Volume per atom, Young's modulus, density of states near the Fermi level and elastic constant C11 of crystals that contain thallium

I ran PBE calculations in VASP for 10 crystals that contain thallium. The table gives the resulting volume per atom, Young's modulus, density of states near the Fermi level and elastic constant C11 for each of them.

```
crystal,volume per atom (Å³),Young's modulus (GPa),DOS within 0.2 eV of the Fermi level (states/eV per atom),C11 (GPa)
NaTl2 (P6/mmm),30.276,11.9,0.6,30.4
CsTlI3 (cubic perovskite),49.768,12.1,0.3,19.7
CsTlBr3 (cubic perovskite),40.548,16.5,0.2,27.9
Na2InTl (F-43m),27.123,18.4,0.3,22.5
TlBi2 (P6/mmm),32.746,35.0,0.5,65.9
Li2AlTl (Heusler),18.243,45.3,0.3,39.7
LaTl3 (Cu3Au type),29.446,51.4,0.6,64.4
PrTl3 (Cu3Au type),28.656,57.0,1.5,62.9
MnTlNi2 (Heusler),14.436,70.3,0.7,132.9
Sc3TlB (Pm-3m),20.645,132.5,0.9,161.3
```

On the whole, elastic constant C11 rises with Young's modulus in this table, though not in every case. Not every pair fits. The elastic constant C11 of Na2InTl is lower than that of NaTl2 (22.5 GPa against 30.4 GPa), although the Young's modulus of Na2InTl is higher (18.4 GPa against 11.9 GPa). The highest Young's modulus in the table belongs to Sc3TlB (132.5 GPa), the lowest to NaTl2 (11.9 GPa). PBE usually gives volumes slightly larger than measured, and so densities that are slightly too low.